Calculated surface energy and mean nearest-neighbour distance of films with (10-11) faces

The surface energy and mean nearest-neighbour distance of 13 films with (10-11) faces are collected here. Each value is the result of a calculation with SevenNet-0 in SevenNet 0.13.0.

| crystal | crystal structure | film | surface energy (J/m²) | mean nearest-neighbour distance (Å) |
|---|---|---|---|---|
| TiB2(10-11) | P6/mmm | 12.1 Å | 2.549 | 1.927 |
| VB2(10-11) | P6/mmm | 11.7 Å | 1.951 | 1.891 |
| Rh(10-11) | hcp | 10.4 Å | 1.759 | 2.640 |
| Sc2O3(10-11) | P-3m1 | 10.3 Å | 1.452 | 2.002 |
| TaN(10-11) | P-62m | 4.9 Å | 1.411 | 2.000 |
| AlCu4(10-11) | R-3m | 6.8 Å | 1.279 | 2.484 |
| CaSnO3(10-11) | R-3 | 13.6 Å | 1.223 | 2.098 |
| Al2O3(10-11) | R-3c | 6.0 Å | 1.085 | 1.818 |
| ZrGe2O6(10-11) | P-31m | 12.4 Å | 0.956 | 1.891 |
| Hf2CN4(10-11) | P-3m1 | 11.3 Å | 0.835 | 1.716 |
| LaCu2(10-11) | P6/mmm | 10.5 Å | 0.688 | 2.636 |
| TiO2(10-11) | P6_222 | 3.9 Å | 0.547 | 1.881 |
| Bi(10-11) | R-3m | 18.9 Å | 0.194 | 3.098 |

The mean nearest-neighbour distance is largest for Bi(10-11), at 3.098 Å, and smallest for Hf2CN4(10-11), at 1.716 Å. The mean nearest-neighbour distance does not follow the surface energy in any consistent way here.